## Table of ionisation energy and band gap for films with (010) faces

For 8 films with (010) faces, we calculated the ionisation energy and band gap with HSE06@PBE in GPAW, and the results are gathered in the table below. We take the crystal structures as relaxed earlier with r2SCAN.

| crystal | crystal structure | film | ionisation energy (eV) | band gap (eV) |
|---|---|---|---|---|
| ZnSiAsP(010) | Cc | 7.7 Å | 5.7 | 1.4 |
| BaSe2(010) | C2/c | 4.8 Å | 5.8 | 2.2 |
| ZrHfO4(010) | Pmmn | 5.4 Å | 5.9 | 4.3 |
| PbSnS2(010) | Amm2 | 10.2 Å | 5.2 | 1.5 |
| Mg2Zn4Te3S3(010) | Cm | 12.4 Å | 6.0 | 2.6 |
| Sr3P4(010) | Fdd2 | 4.3 Å | 3.6 | 2.0 |
| YGaIn2N4(010) | Cm | 8.9 Å | 5.1 | 1.6 |
| PbF2(010) | Pnma | 5.8 Å | 7.1 | 5.7 |

For the ionisation energy, the two extremes are PbF2(010), at 7.1 eV, and Sr3P4(010), at 3.6 eV. There is a general tendency for the ionisation energy to be higher in crystals whose band gap is larger. An exception appears with Sr3P4(010) and ZnSiAsP(010). The ionisation energy of Sr3P4(010) is lower (3.6 eV, against 5.7 eV for ZnSiAsP(010)), even though Sr3P4(010) has the larger band gap (2.0 eV, against 1.4 eV).